Each row is one of 8 crystals that contain nitrogen. The columns give the Young's modulus, bulk modulus and volume per atom. These are calculated values (PET-OMAD-S, UPET 0.3.1).

```
crystal	structure	Young's modulus (GPa)	bulk modulus (GPa)	volume per atom (Å³)
GaIn3As3N	Pmm2	78.8	68.44	23.18
AlInSbN	R3m	63.7	70.50	21.34
Al5GaIn2As6N2	Cm	100.3	76.89	20.54
Sc2InN3	P3m1	123.7	138.67	14.60
Hf3AlN	Cmcm	206.4	139.91	16.37
SiGeSnN4	Cc	191.3	181.21	11.93
ScAlIn2N4	P2/m	274.6	202.21	11.18
B3P2C6N	P1	634.3	283.49	7.42
```

The volume per atom spans from 7.42 Å³ for B3P2C6N to 23.18 Å³ for GaIn3As3N. As a rule, a higher bulk modulus comes with a smaller volume per atom. There may be exceptions. The trend is not strict. For Hf3AlN the bulk modulus is 139.91 GPa, for Sc2InN3 it is 138.67 GPa. So Hf3AlN has the higher bulk modulus. But the volume per atom of Hf3AlN (16.37 Å³) is larger than that of Sc2InN3 (14.60 Å³).